# Calculated density of states near the Fermi level and volume per atom for crystals that contain yttrium

The table lists the density of states near the Fermi level and volume per atom of 14 crystals that contain yttrium, calculated with optB88-vdW in SIESTA.

| crystal | DOS within 0.2 eV of the Fermi level (states/eV per atom) | volume per atom (Å³) |
|---|---|---|
| YFe2ReSi2 (Cmmm) | 0.88 | 15.07 |
| YRu2ReSi2 (Cmmm) | 0.83 | 16.56 |
| Y2CoAg (P4/mmm) | 0.81 | 20.90 |
| Y2Mg3Ag5 (Amm2) | 0.71 | 22.08 |
| YRh2ReSi2 (Cmmm) | 0.70 | 16.60 |
| YScIr4 (F-43m) | 0.63 | 17.53 |
| Y2Mg3Cd5 (Amm2) | 0.56 | 24.00 |
| Y2Mg3Zn5 (Amm2) | 0.56 | 20.07 |
| YSe (rock salt) | 0.51 | 24.12 |
| YS (rock salt) | 0.45 | 21.17 |
| YCI (C2/m) | 0.31 | 24.71 |
| LiYZn4Ge4 (P4mm) | 0.21 | 19.29 |
| YSb (rock salt) | 0.14 | 29.73 |
| YAs (rock salt) | 0.10 | 24.67 |

A higher density of states near the Fermi level is, in most cases, accompanied by a smaller volume per atom. Y2Mg3Cd5 departs from this trend. Its density of states near the Fermi level is higher than that of LiYZn4Ge4 (0.56 states/eV per atom against 0.21 states/eV per atom), yet its volume per atom is larger (24.00 Å³ against 19.29 Å³).